### Computed values of effective hole mass, band gap, formation energy and effective electron mass across crystals that contain zinc

For 12 crystals that contain zinc, the effective hole mass, band gap, formation energy and effective electron mass were calculated with r2SCAN using VASP. The results are collected in the following table.

| crystal | hole mass (mₑ) | band gap (eV) | formation energy (eV/atom) | electron mass (mₑ) |
|---|---|---|---|---|
| ZnSiO3 (R3c) | 1.984 | 4.53 | -2.298 | 0.34 |
| ZnCd3Si2Ge2O12 (P1) | 1.747 | 2.77 | -1.878 | 0.26 |
| MgSc4ZnO8 (F-43m) | 1.133 | 4.18 | -3.409 | 0.61 |
| ZnGeN2 (R-3m) | 0.627 | 1.26 | 0.065 | 0.36 |
| MgZn2SeS2 (I-4m2) | 0.478 | 2.60 | -1.149 | 0.20 |
| Zn8Se3S5 (P3m1) | 0.455 | 2.03 | -0.919 | 0.17 |
| Zn4CdSe2S3 (R3m) | 0.407 | 1.78 | -0.868 | 0.16 |
| Zn4Cd2Se3S3 (Cm) | 0.342 | 1.58 | -0.835 | 0.15 |
| Mg2ZnCd2Te5 (R3m) | 0.321 | 1.55 | -0.748 | 0.14 |
| MgZnCd3Te5 (Cm) | 0.265 | 1.55 | -0.656 | 0.12 |
| ZnCdSi2As4 (I-4) | 0.203 | 1.30 | -0.231 | 0.10 |
| ZnCd3HgSe5 (Cc) | 0.192 | 0.74 | -0.661 | 0.07 |

In general, the band gap is smaller where the formation energy is higher, with some exceptions. The tendency does not hold for ZnCdSi2As4 and ZnCd3HgSe5: with -0.231 eV/atom the formation energy of ZnCdSi2As4 is higher than the -0.661 eV/atom of ZnCd3HgSe5, while the band gap of ZnCdSi2As4, 1.30 eV, is larger than that of ZnCd3HgSe5, 0.74 eV. Dividing the table into the 3 crystals that contain oxygen and the remainder gives mean formation energies of -2.528 eV/atom and -0.667 eV/atom, respectively.